Calculations with PBEsol in SIESTA 5.4.2 give the surface energy, ionisation energy and band gap listed below for 10 films with (11-20) faces.

```
crystal           crystal structure   film  surface energy (J/m²)  ionisation energy (eV)  band gap (eV)
BN(11-20)                  wurtzite  6.4 Å                    2.9                     6.5          3.552
MgZnCdO3(11-20)                P3m1  6.2 Å                    1.8                     5.2          1.082
InN(11-20)                 wurtzite  9.0 Å                    1.4                     5.4          0.507
GaInO3(11-20)                   R3c  5.3 Å                    1.3                     6.7          1.350
TaAgO3(11-20)                  R-3c  5.5 Å                    0.9                     5.7          2.327
GaInSbP(11-20)                 P3m1  6.3 Å                    0.6                     5.0          0.673
AlGaAsN(11-20)                 P3m1  5.3 Å                    0.5                     5.0          0.536
Zn4Se3S(11-20)                  R3m  9.8 Å                    0.5                     5.7          2.255
MgZn2HgS4(11-20)               P3m1  3.9 Å                    0.5                     6.1          2.828
AgHF2(11-20)                   R-3m  3.7 Å                    0.2                     6.6          2.709
```

The table shows a tendency for the band gap to be larger in crystals whose ionisation energy is higher. One exception concerns GaInO3(11-20) and MgZn2HgS4(11-20). The ionisation energy is higher for GaInO3(11-20) (6.7 eV) than for MgZn2HgS4(11-20) (6.1 eV), while the band gap of GaInO3(11-20), at 1.350 eV, is smaller than that of MgZn2HgS4(11-20), at 2.828 eV.